# Computed densities of states near the Fermi level for crystals that contain arsenic

Using VASP with PBE+D3(BJ), I obtained the densities of states near the Fermi level of 10 crystals that contain arsenic, listed in the table below. The column with the mean atomic mass is determined by the formula of each crystal rather than by the calculations.

<table>
<tr><th>crystal</th><th>structure</th><th>mean atomic mass (u)</th><th>DOS within 0.2 eV of the Fermi level (states/eV per atom)</th></tr>
<tr><td>PdPtAsI</td><td>R3m</td><td>125.8</td><td>0.42</td></tr>
<tr><td>Al2B2AsN3</td><td>P3m1</td><td>24.1</td><td>0.08</td></tr>
<tr><td>CrWAs2Cl2</td><td>P-6m2</td><td>76.1</td><td>0.73</td></tr>
<tr><td>ZrSnAs2I2</td><td>P2/m</td><td>102.3</td><td>0.58</td></tr>
<tr><td>CdHgAsBr</td><td>P3m1</td><td>117.0</td><td>0.13</td></tr>
<tr><td>NbAsTe2Se2</td><td>P-6m2</td><td>96.8</td><td>0.71</td></tr>
<tr><td>GaAsTeSe2</td><td>R3m</td><td>86.0</td><td>0.17</td></tr>
<tr><td>V2AsPS6</td><td>Cm</td><td>40.0</td><td>0.51</td></tr>
<tr><td>VInAs2Cl2</td><td>Amm2</td><td>64.4</td><td>0.52</td></tr>
<tr><td>ReAsF</td><td>P-6m2</td><td>93.4</td><td>0.70</td></tr>
</table>

The lowest density of states near the Fermi level in this set is that of Al2B2AsN3 (0.08 states/eV per atom), and the highest is that of CrWAs2Cl2 (0.73 states/eV per atom). The mean atomic mass and the density of states near the Fermi level do not appear to be related in any clear way here. These calculations do not show whether all of these crystals can be made. Some of them exist only on paper.